### Computed Fermi velocity and density of states near the Fermi level for a set of crystals that contain hafnium

The following table lists 13 crystals that contain hafnium together with their Fermi velocity and density of states near the Fermi level, values that were obtained from WC calculations carried out in FLEUR. Structural relaxation had been performed earlier with PBE, and the resulting crystal structures were used as they were. The column of mean atomic masses stands apart from the rest, as these values follow from the formula rather than from the calculations.

```json
[
  {"crystal": "Zr2HfAl (Heusler)", "mean Fermi velocity (×10⁵ m/s)": 2.5, "DOS within 0.2 eV of the Fermi level (states/eV per atom)": 1.40, "mean atomic mass (u)": 97},
  {"crystal": "HfNbN2 (P3m1)", "mean Fermi velocity (×10⁵ m/s)": 2.8, "DOS within 0.2 eV of the Fermi level (states/eV per atom)": 0.70, "mean atomic mass (u)": 75},
  {"crystal": "HfV (CsCl type)", "mean Fermi velocity (×10⁵ m/s)": 3.0, "DOS within 0.2 eV of the Fermi level (states/eV per atom)": 1.47, "mean atomic mass (u)": 115},
  {"crystal": "HfVCN (R3m)", "mean Fermi velocity (×10⁵ m/s)": 3.9, "DOS within 0.2 eV of the Fermi level (states/eV per atom)": 0.47, "mean atomic mass (u)": 64},
  {"crystal": "HfTiCN (P3m1)", "mean Fermi velocity (×10⁵ m/s)": 4.0, "DOS within 0.2 eV of the Fermi level (states/eV per atom)": 0.40, "mean atomic mass (u)": 63},
  {"crystal": "HfGe (P-3m1)", "mean Fermi velocity (×10⁵ m/s)": 4.3, "DOS within 0.2 eV of the Fermi level (states/eV per atom)": 0.59, "mean atomic mass (u)": 126},
  {"crystal": "ZrHfGe2 (Immm)", "mean Fermi velocity (×10⁵ m/s)": 5.0, "DOS within 0.2 eV of the Fermi level (states/eV per atom)": 0.40, "mean atomic mass (u)": 104},
  {"crystal": "ZrHfCN (P3m1)", "mean Fermi velocity (×10⁵ m/s)": 5.0, "DOS within 0.2 eV of the Fermi level (states/eV per atom)": 0.32, "mean atomic mass (u)": 74},
  {"crystal": "HfTiCN (R3m)", "mean Fermi velocity (×10⁵ m/s)": 6.4, "DOS within 0.2 eV of the Fermi level (states/eV per atom)": 0.31, "mean atomic mass (u)": 63},
  {"crystal": "HfTiCN (P4/mmm)", "mean Fermi velocity (×10⁵ m/s)": 6.7, "DOS within 0.2 eV of the Fermi level (states/eV per atom)": 0.29, "mean atomic mass (u)": 63},
  {"crystal": "ZrHfCN (R3m)", "mean Fermi velocity (×10⁵ m/s)": 8.3, "DOS within 0.2 eV of the Fermi level (states/eV per atom)": 0.25, "mean atomic mass (u)": 74},
  {"crystal": "Hf2CN (P4/mmm)", "mean Fermi velocity (×10⁵ m/s)": 8.9, "DOS within 0.2 eV of the Fermi level (states/eV per atom)": 0.22, "mean atomic mass (u)": 96},
  {"crystal": "HfN (rock salt)", "mean Fermi velocity (×10⁵ m/s)": 10.7, "DOS within 0.2 eV of the Fermi level (states/eV per atom)": 0.31, "mean atomic mass (u)": 96}
]
```

The highest Fermi velocity in the table is found for HfN, namely 10.7 ×10⁵ m/s, and the lowest for Zr2HfAl, namely 2.5 ×10⁵ m/s. The density of states near the Fermi level and the Fermi velocity tend to run in opposite directions here: a higher density of states near the Fermi level usually goes together with a lower Fermi velocity. The comparison between HfN and ZrHfCN (R3m) does not fit this picture. The density of states near the Fermi level of HfN is 0.31 states/eV per atom, higher than the 0.25 states/eV per atom of ZrHfCN (R3m), but the Fermi velocity of HfN is higher, at 10.7 ×10⁵ m/s compared with 8.3 ×10⁵ m/s.